**Crystals that contain silicon: band gaps**

Take 8 crystals that contain silicon. Their band gaps were worked out with G0W0@PBE in VASP, and that is what the table shows. The crystal structures were relaxed beforehand with PBEsol, and these calculations start from those structures. The mean atomic mass isn't a result of the calculations. It follows directly from the formula.

```
crystal            mean atomic mass (u)  band gap (eV)
HfSiO4 (I4_1/amd)                    45           7.68
SiSn3O8 (R-3)                        43           2.60
CdSiO3 (Cm)                          38           2.23
CdMoSiO6 (P312)                      37           3.24
Ca2Si (Pnma)                         36           0.61
CrSi2 (P6_422)                       36           0.47
ZrSiO4 (F-43m)                       31           7.00
Si3CO8 (Cmmm)                        19           4.15
```

HfSiO4 comes out with the largest band gap in the table, 7.68 eV, while CrSi2 has the smallest, 0.47 eV. Knowing the mean atomic mass of a crystal here doesn't tell you much about its band gap, since the two aren't related in any obvious way.